Each row is one of 6 sheets that contain bismuth, and the columns give its ionisation energy and band gap as calculated with vdW-DF-C09 using SIESTA.

```
crystal           form  ionisation energy (eV)  band gap (eV)
GeBi2Te4      2 layers                   4.852           0.64
BiSbTe3       2 layers                   4.915           0.50
Bi2Te3        2 layers                   5.014           0.57
SnBi2Te4  single layer                   5.164           0.87
PbBi2Te4  single layer                   5.436           1.13
SrBi2Te4  single layer                   5.633           1.28
```

There is a clear tendency in the table. Crystals whose band gap is larger usually have an ionisation energy that is higher. Not every pair follows this. For GeBi2Te4 and BiSbTe3 the band gap is 0.64 eV and 0.50 eV, and the ionisation energy is 4.852 eV and 4.915 eV, so GeBi2Te4 has the larger band gap but the lower ionisation energy.